### Computed change in volume per atom and distance to the site's neighbours across carbon-doped crystals

All values below come from PET-OMat-S calculations in UPET and give the change in volume per atom and distance to the site's neighbours of 9 carbon-doped crystals.

| crystal | crystal structure | defect | change in volume (%) | mean distance to neighbours (Å) |
|---|---|---|---|---|
| SiGe | zinc blende | C-doped, cell of 32 atoms | −3.38 | 2.098 |
| AlN | zinc blende | C-doped, cell of 54 atoms | 0.88 | 1.915 |
| ScInN2 | C2/m | C-doped, cell of 32 atoms | 0.60 | 2.297 |
| SiO2 | P4_2/mnm | C-doped, cell of 48 atoms | 1.62 | 1.912 |
| InN | wurtzite | C-doped, cell of 36 atoms | 0.42 | 2.171 |
| PdSi | Pnma | C-doped, cell of 32 atoms | 0.92 | 2.641 |
| GaInAsP | Pmm2 | C-doped, cell of 32 atoms | −3.00 | 2.147 |
| GaP | wurtzite | C-doped, cell of 36 atoms | −2.64 | 2.052 |
| Si5PbN8 | R-3m | C-doped, cell of 28 atoms | 0.53 | 1.956 |

At the top in distance to the site's neighbours stands C-doped PdSi with 2.641 Å, at the bottom C-doped SiO2 with 1.912 Å. Sorted by distance to the site's neighbours, the crystals show no clear pattern in change in volume per atom. The change in volume per atom of C-doped InN, 0.42 %, differs clearly from that of C-doped GaInAsP, −3.00 %, although their distances to the site's neighbours are close (2.171 Å and 2.147 Å).